# Computed values for crystals of space group Cmcm: density, mean nearest-neighbour distance and formation energy

Calculated with PBEsol in VASP, the density, mean nearest-neighbour distance and formation energy of 14 crystals of space group Cmcm are set out below. The mean atomic mass requires no calculation, being determined by the formula.

| crystal | density (g/cm³) | mean atomic mass (u) | mean nearest-neighbour distance (Å) | formation energy (eV/atom) |
|---|---|---|---|---|
| CsNaCl2 | 3.145 | 57 | 2.9021 | -1.905 |
| CsSi | 3.679 | 80 | 3.0055 | 0.049 |
| MnHO2 | 4.225 | 22 | 1.5880 | -1.439 |
| FeHO2 | 4.517 | 22 | 1.5626 | -1.136 |
| MgSn2O5 | 5.412 | 43 | 2.0219 | -1.999 |
| MgSnO3 | 5.841 | 38 | 2.0674 | -2.069 |
| InAs | 6.785 | 95 | 2.6991 | -0.057 |
| TlCuO | 8.781 | 95 | 2.1569 | -0.466 |
| MnCu2Sn | 8.794 | 75 | 2.6119 | 0.057 |
| HfTiNbN3 | 9.564 | 60 | 2.1573 | -1.710 |
| CoRu | 11.397 | 80 | 2.3897 | 0.122 |
| TiTa2C3 | 11.585 | 74 | 2.1827 | -0.800 |
| FePd6Pt | 12.883 | 111 | 2.6958 | -0.054 |
| Pt3Ge2 | 15.181 | 146 | 2.5570 | -0.449 |

The mean atomic masses and formation energies broadly rise together: crystals with a higher mean atomic mass mostly show a higher formation energy. Compare Pt3Ge2 with CoRu: the mean atomic mass is 146 u for Pt3Ge2 and 80 u for CoRu, so higher for Pt3Ge2, whereas the formation energy of Pt3Ge2, -0.449 eV/atom, is lower than that of CoRu, 0.122 eV/atom. The comparison of TlCuO with MnCu2Sn gives a further exception. The mean atomic mass is 95 u for TlCuO and 75 u for MnCu2Sn, so TlCuO has the higher mean atomic mass, yet its formation energy of -0.466 eV/atom is lower than the value of 0.057 eV/atom for MnCu2Sn. The values of formation energy span the interval between MgSnO3, with -2.069 eV/atom, and CoRu, with 0.122 eV/atom. The 5 crystals that contain oxygen have a mean formation energy of -1.422 eV/atom, against -0.527 eV/atom for the rest.